# Calculated mean nearest-neighbour distance and birefringence for crystals that contain calcium

The table gives mean nearest-neighbour distance and birefringence of 12 crystals that contain calcium. These are calculated values, obtained with r2SCAN+D3(BJ)-ATM in the unnamed plane-wave code.

| crystal | structure | mean nearest-neighbour distance (Å) | birefringence, extraordinary less ordinary index |
|---|---|---|---|
| SrCa2As2 | P-3m1 | 2.98 | 0.081 |
| CaSe | rock salt | 2.95 | 0.000 |
| CaO | rock salt | 2.39 | 0.000 |
| Ca2ScTaO6 | Fm-3m | 2.14 | 0.000 |
| BaCaScTaO6 | F-43m | 2.17 | 0.000 |
| CaTe | rock salt | 3.17 | 0.000 |
| Ca2PH3O6 | P-62m | 1.39 | −0.008 |
| CaCl2 | R-3m | 2.74 | −0.067 |
| CaCO3 | R-3c | 1.50 | −0.172 |
| SrCaTi2O6 | R3 | 1.98 | −0.216 |
| CaTiO3 | R-3 | 1.96 | −0.225 |
| CaGaAsO | P6_3mc | 2.12 | −0.566 |

The mean nearest-neighbour distance of CaTe is the largest in the set (3.17 Å). The mean nearest-neighbour distance of Ca2PH3O6 is the smallest (1.39 Å). The trend is positive. Crystals whose birefringence is higher usually show a larger mean nearest-neighbour distance.

An exception: Ca2PH3O6 has a higher birefringence than CaGaAsO (-0.008, -0.566), but a smaller mean nearest-neighbour distance (1.39 Å, 2.12 Å). Ca2ScTaO6 and CaCl2 are another exception. Ca2ScTaO6 has the higher birefringence (0.000 against -0.067), but its mean nearest-neighbour distance is smaller (2.14 Å against 2.74 Å).